This table holds calculated surface energy and band gap for 11 films that contain fluorine. The method was PBEsol, run in FLEUR.

```
crystal        crystal structure    film  surface energy (J/m²)  band gap (eV)
Ag2F(11-20)            CdI2 type   4.4 Å                    0.9          0.000
EuF2(111)               fluorite  10.0 Å                    0.4          0.000
TiOF(0001)                  R-3m  17.3 Å                    0.2          0.000
BaCdAsF(100)              P4/nmm  13.1 Å                    0.7          0.978
LaH2F(11-20)              P6/mmm   4.1 Å                    0.5          3.052
BaIF(100)                 P4/nmm  13.8 Å                    0.4          3.798
KF(001)                rock salt  10.6 Å                    0.2          5.602
BaCaF4(11-20)               R-3m  10.3 Å                    0.4          5.758
SrCaF4(11-20)               R-3m   4.0 Å                    0.5          6.077
MgF2(100)                 rutile  11.6 Å                    0.7          6.493
SrF2(111)               fluorite  16.6 Å                    0.4          6.564
```

Do not look for a pattern between surface energy and band gap here. The table shows none.